The table below lists 13 films with (11-20) faces with their band gap, mean nearest-neighbour distance, density of states near the Fermi level and surface energy. All values were calculated with r2SCAN in the unnamed plane-wave code.

\begin{tabular}{lrrrrrr}
\hline
crystal & crystal structure & film & band gap (eV) & mean nearest-neighbour distance (Å) & DOS within 0.2 eV of the Fermi level (states/eV per atom) & surface energy (J/m²) \\
\hline
ScGa3C3(11-20) & P-6m2 & 5.1 Å & 0.0 & 1.9838 & 0.1 & 0.784 \\
TaMoCN(11-20) & P3m1 & 5.9 Å & 0.0 & 2.0664 & 0.4 & 2.571 \\
ScTe(11-20) & NiAs type & 6.1 Å & 0.0 & 2.8453 & 0.7 & 0.787 \\
Co2NiSi6(11-20) & P-3m1 & 5.7 Å & 0.0 & 2.2785 & 0.5 & 1.851 \\
Si3C(11-20) & R3m & 13.2 Å & 0.0 & 1.9993 & 0.2 & 0.852 \\
NaMoO2(11-20) & R-3m & 8.5 Å & 0.0 & 2.0977 & 0.3 & 1.207 \\
MoN(11-20) & WC type & 10.0 Å & 0.0 & 2.1296 & 0.5 & 2.044 \\
TiSe(11-20) & NiAs type & 10.1 Å & 0.0 & 2.5176 & 0.7 & 0.962 \\
HfMoCN(11-20) & P3m1 & 5.9 Å & 0.0 & 2.0725 & 0.6 & 2.736 \\
CaSiGe(11-20) & R3m & 5.9 Å & 0.0 & 2.6108 & 0.7 & 0.973 \\
Re3N(11-20) & P-6m2 & 7.0 Å & 0.0 & 2.1742 & 0.7 & 3.925 \\
Ni2SbAs(11-20) & P-6m2 & 7.5 Å & 0.0 & 2.3939 & 0.6 & 0.993 \\
ScIn3C3(11-20) & P-6m2 & 9.5 Å & 0.0 & 2.1594 & 0.4 & 0.287 \\
\hline
\end{tabular}

Crystals with a larger mean nearest-neighbour distance tend to have a higher density of states near the Fermi level as well, though not in every case. An example that breaks the pattern: ScIn3C3(11-20) (mean nearest-neighbour distance 2.1594 Å, density of states near the Fermi level 0.4 states/eV per atom) and HfMoCN(11-20) (mean nearest-neighbour distance 2.0725 Å, density of states near the Fermi level 0.6 states/eV per atom). Although the mean nearest-neighbour distance of ScIn3C3(11-20) is larger, its density of states near the Fermi level is lower. A further counterexample: Ni2SbAs(11-20) has a larger mean nearest-neighbour distance than Re3N(11-20) (2.3939 Å and 2.1742 Å), yet the density of states near the Fermi level of Ni2SbAs(11-20) is lower, at 0.6 states/eV per atom against 0.7 states/eV per atom for Re3N(11-20). NaMoO2(11-20) and HfMoCN(11-20) almost match in mean nearest-neighbour distance, at 2.0977 Å and 2.0725 Å, but differ clearly in density of states near the Fermi level, at 0.3 states/eV per atom and 0.6 states/eV per atom. The mean nearest-neighbour distance ranges from 1.9838 Å for ScGa3C3(11-20) up to 2.8453 Å for ScTe(11-20).